### Computed minimum direct gaps for a set of crystals of space group R-3

The following table gives 9 crystals of space group R-3 together with their minimum direct gaps, as obtained from r2SCAN calculations run in the unnamed plane-wave code. Before these calculations, the structures had been relaxed with another method, PBEsol. Do not mistake the mean atomic mass for a computed property, because it comes straight from the formula of each crystal.

| crystal | minimum direct gap (eV) | mean atomic mass (u) |
|---|---|---|
| CdSnO3 | 1.87 | 55.8 |
| WTeO6 | 2.79 | 50.9 |
| CdTiO3 | 3.63 | 41.7 |
| ZnGeO3 | 3.27 | 37.2 |
| Li2NbSbO6 | 3.87 | 32.5 |
| InCuC2O6 | 0.56 | 29.8 |
| GaCuC2O6 | 0.96 | 25.3 |
| AlCuC2O6 | 1.72 | 21.1 |
| Al2O3 | 6.80 | 20.4 |

Of all the crystals in the table, Al2O3 has the largest minimum direct gap, at 6.80 eV, and InCuC2O6 the smallest minimum direct gap, at 0.56 eV. The minimum direct gap and the mean atomic mass seem to vary independently in this set of crystals, with no clear pattern linking them. In the series AlCuC2O6 1.72 eV, GaCuC2O6 0.96 eV, InCuC2O6 0.56 eV, only one element changes, moving down its group of the periodic table, and the minimum direct gap decreases each time.